**Crystals that contain indium: band gap and effective electron mass**

The following table collects calculated band gap and effective electron mass for 7 crystals that contain indium. We obtain them with PBEsol in FLEUR. We use crystal structures that r2SCAN relaxed beforehand. The formula alone fixes the mean atomic mass, so this column does not depend on the calculations. PBEsol usually gives band gaps that are smaller than the measured values.

| crystal | structure | band gap (eV) | mean atomic mass (u) | electron mass (mₑ) |
|---|---|---|---|---|
| InAlSb2 | P3m1 | 0.3 | 96.3 | 0.031 |
| Ga3In2P5 | R3m | 0.7 | 59.4 | 0.091 |
| ScIn2N3 | Immm | 0.8 | 52.8 | 0.127 |
| ScInN2 | R-3m | 1.8 | 46.9 | 0.695 |
| ScInN2 | Cmmm | 1.1 | 46.9 | 0.176 |
| ScInN2 | Amm2 | 0.8 | 46.9 | 0.357 |
| Sc2Al2InN5 | C2/m | 1.4 | 32.9 | 0.463 |

Crystals with a larger effective electron mass mostly have a larger band gap as well. The tendency does not hold for ScInN2 (Amm2) and ScInN2 (Cmmm). Although ScInN2 (Amm2) has a larger effective electron mass (0.357 mₑ against 0.176 mₑ), its band gap is smaller than that of ScInN2 (Cmmm) (0.8 eV against 1.1 eV).